## Computed extinction coefficient at 193 nm and median optical transition energy for a set of crystals of four elements

Listed in the table are the extinction coefficient at 193 nm and median optical transition energy of 7 crystals of four elements, computed with r2SCAN (shifted to the B1WC gap) using the VASP code.

| crystal | extinction coefficient at 193 nm | median optical transition energy (eV) |
|---|---|---|
| Mg4ZnCdO6 (P-3m1) | 0.41 | 11.63 |
| Mg4ZnHgO6 (P-3m1) | 0.50 | 9.84 |
| AlGa4In3N8 (Pm) | 1.05 | 7.86 |
| Mg5HgSe2S4 (P3m1) | 0.90 | 7.45 |
| Ga2TeSeS (Cc) | 2.12 | 5.97 |
| AlGa4In3P8 (Pm) | 2.97 | 5.17 |
| AlGa4In3As8 (Pm) | 2.83 | 4.40 |

The median optical transition energy ranges from 4.40 eV for AlGa4In3As8 up to 11.63 eV for Mg4ZnCdO6. A higher extinction coefficient at 193 nm and a lower median optical transition energy tend to go together in these crystals, even if not every crystal fits the pattern.

One exception is worth pointing out: AlGa4In3N8 has a higher extinction coefficient at 193 nm than Mg5HgSe2S4 (1.05 against 0.90), but its median optical transition energy is higher, 7.86 eV compared with 7.45 eV. Averaged over the 4 crystals that contain gallium, the median optical transition energy is 5.85 eV. For the remaining crystals the average is 9.64 eV. In the series AlGa4In3N8 7.86 eV, AlGa4In3P8 5.17 eV, AlGa4In3As8 4.40 eV, only one element changes, moving down its group of the periodic table, and the median optical transition energy decreases each time.